**Data set: formation energy and volume per atom of crystals of two elements**

Each row holds one of 12 crystals of two elements, with its formation energy and volume per atom as calculated by PBEsol in Quantum ESPRESSO.

```
crystal    structure  formation energy (eV/atom)  volume per atom (Å³)
CuCl        wurtzite                       -0.41                 18.40
Cu3Ge           Pmmn                       -0.04                 12.27
Si9C           I-4m2                        0.16                 17.77
SrSi2         P4_132                       -0.42                 22.77
Li2Mg    cubic Laves                       -0.01                 19.69
Y2O3            Pccn                       -3.51                 14.43
MgO        rock salt                       -2.79                  9.37
Ru3Mo5          C2/m                        0.16                 14.66
V8Cr          I4/mmm                       -0.02                 12.71
Nb5C6       P6_3/mcm                       -0.13                 11.72
FeCo2      CdI2 type                        0.05                 10.68
Ge3N4          Fd-3m                       -0.14                  9.96
```

In these data, the volume per atom does not follow the formation energy in any clear way.